The table lists the lattice parameter a, density and band gap of 6 crystals of space group Immm that contain palladium, all calculated with optB88-vdW in CP2K.

| crystal | a (Å) | density (g/cm³) | band gap (eV) |
|---|---|---|---|
| TaPd2 | 2.89 | 13.737 | 0.000 |
| NbPd2 | 2.84 | 10.642 | 0.000 |
| VPd2 | 2.75 | 10.094 | 0.000 |
| K2PdO2 | 3.17 | 4.405 | 1.401 |
| K2PdSe2 | 3.81 | 4.191 | 0.721 |
| K2PdS2 | 3.65 | 3.427 | 0.995 |

In most cases, a higher density went with a smaller lattice parameter a. One counterexample was TaPd2, whose density of 13.737 g/cm³ was higher than that of VPd2, at 10.094 g/cm³. Its lattice parameter a, 2.89 Å, was nevertheless larger than the 2.75 Å found for VPd2. For VPd2 2.75 Å, NbPd2 2.84 Å, TaPd2 2.89 Å, where only one element moved down its group, the lattice parameter a increased step by step. Of the crystals in the table, 3 contain potassium. Their lattice parameter a averaged 3.54 Å, whereas the others averaged 2.83 Å.